A comparison of maximum gap near the Fermi level and maximum atomic spin moment among point defects in crystals that contain oxygen

For each of 7 point defects in crystals that contain oxygen, we calculated the maximum gap near the Fermi level and maximum atomic spin moment with DD-r2SCANH, using VASP 6.6.1. The crystal structures used here had been relaxed beforehand with HSE06.

| crystal | crystal structure | defect | max. gap near the Fermi level (eV) | max. spin moment of an atom (μB) |
|---|---|---|---|---|
| MgAl2O4 | Cmcm | H-doped, cell of 70 atoms | 5.3 | 0.09 |
| HfSiO4 | I4_1/amd | Ba-doped, cell of 48 atoms | 6.1 | 0.27 |
| Al4CO4 | Cmc2_1 | 12.5% Pb | 3.2 | 0.30 |
| Sc6TeO12 | R-3 | Pb-doped, cell of 38 atoms | 2.2 | 0.33 |
| Ga4CdO7 | C2/c | Ga vacancy (site 2 of 2), cell of 23 atoms | 4.5 | 0.78 |
| Al2O3 | R-3c | Ag-doped, cell of 70 atoms | 4.9 | 0.85 |
| SiO2 | P4_12_12 | 6.25% C | 7.6 | 0.89 |

No clear relation between maximum atomic spin moment and maximum gap near the Fermi level shows up in this table. Of all the crystals in the table, SiO2 with 6.25% C has the largest maximum atomic spin moment (0.89 μB) and H-doped MgAl2O4 has the smallest maximum atomic spin moment (0.09 μB).